## The Debye temperature, bulk modulus and basal-plane phonon-limited resistivity at 300 K of crystals that contain nitrogen

Below you will find 15 crystals that contain nitrogen. Their Debye temperature, bulk modulus and basal-plane phonon-limited resistivity at 300 K were calculated with PBEsol, and the unnamed code was the program used.

```
crystal    structure  elastic Debye temperature (K)  bulk modulus (GPa)  basal-plane phonon-limited resistivity at 300 K (μΩ cm)
WMo3N4         P-3m1                            703               390.1                                                     11.2
Zr3HfN4       P4/mmm                            623               273.2                                                     11.5
Ta2NbCN2        P3m1                            618               332.9                                                     13.4
Zr2TiN3        P-3m1                            736               273.3                                                     17.4
Ta3VN2          P3m1                            443               275.7                                                     18.2
ZrTaNb2N4      P-6m2                            671               324.7                                                     19.0
ZrMoN           P3m1                            520               224.4                                                     20.3
VMo3N4         P-6m2                            777               373.6                                                     24.1
TiRuMo2N4       P3m1                            684               312.0                                                     27.4
Ga2InAsN2       P3m1                            359               108.9                                                     31.7
Ti2N          rutile                            724               219.6                                                     32.3
TiMoN2          P312                            851               335.1                                                     37.3
HfMo3N4        P-6m2                            550               336.4                                                     44.5
TiMoN          I-4m2                            589               238.4                                                     48.6
ZrHf2VN4        P3m1                            549               278.3                                                    104.3
```

Among these crystals, ZrHf2VN4 has the highest basal-plane phonon-limited resistivity at 300 K (104.3 μΩ cm). The lowest value, 11.2 μΩ cm, is found for WMo3N4. A first guess might be that basal-plane phonon-limited resistivity at 300 K and bulk modulus go together, but in this table they show no clear relation.